# Computed Young's modulus and elastic constant C12 for a set of crystals that contain beryllium

Table 1 gives calculated values of Young's modulus and elastic constant C12 for 7 crystals that contain beryllium. The calculations used MACE-MPA-0 and were run in MACE 0.3.16.

| crystal | Young's modulus (GPa) | C12 (GPa) |
|---|---|---|
| BeHg2SeS2 (P3m1) | 38.2 | 38.5 |
| ZnBeCdSe3 (P3m1) | 58.7 | 40.9 |
| BeSe (zinc blende) | 118.9 | 63.6 |
| BeS (wurtzite) | 142.4 | 80.8 |
| La2Be3As4 (P-6m2) | 76.0 | 41.8 |
| Be4TeS7 (F-43m) | 58.8 | 35.3 |
| Be2GeSnAs4 (I-4) | 90.5 | 44.9 |

- Of the crystals listed, BeS has the highest elastic constant C12, at 80.8 GPa. The lowest elastic constant C12 belongs to Be4TeS7, at 35.3 GPa.
- The data show a tendency for the Young's modulus and the elastic constant C12 to move together. A crystal with a higher Young's modulus mostly has a higher elastic constant C12.
- Be4TeS7 runs against this tendency when compared with BeHg2SeS2. Its Young's modulus is higher, with 58.8 GPa as opposed to 38.2 GPa. Its elastic constant C12, however, is lower, with 35.3 GPa as opposed to 38.5 GPa.